Each row is one of 10 crystals of three elements, and the columns give its elastic constant C33, elastic constant C12 and shear modulus as calculated with SevenNet-l3i5 using SevenNet 0.13.0.

```
crystal            C33 (GPa)  C12 (GPa)  shear modulus (GPa)
HfTaC2 (P4/mmm)          602     235.50                170.1
CoNiPt (P3m1)            312     119.27                 63.8
Ni5SiAs (P4/mmm)         195     132.69                 57.0
Co4Cu3Ag (I4/mmm)        245     177.47                 56.7
GaIn5N6 (R3)             232     103.51                 55.3
Al3CoCu (P3m1)           247      97.95                 54.7
CoPtSi (P6_3/mmc)        323     272.42                 54.2
Mg3BN3 (P4/mmm)          282      27.18                 50.3
MgZnO2 (R3m)             211      92.61                 42.4
CeNO4 (I4_1/amd)         260       6.25                 27.7
```

Among these crystals, CeNO4 has the lowest elastic constant C12 (6.25 GPa) and CoPtSi the highest (272.42 GPa). In most cases a crystal with a higher shear modulus than another also has a higher elastic constant C12. An exception is CoNiPt: its shear modulus is higher than that of CoPtSi (63.8 GPa against 54.2 GPa), yet its elastic constant C12 is lower (119.27 GPa against 272.42 GPa). Averaged over the 3 crystals that contain nitrogen, the elastic constant C12 is 45.65 GPa. The remaining crystals average 161.13 GPa.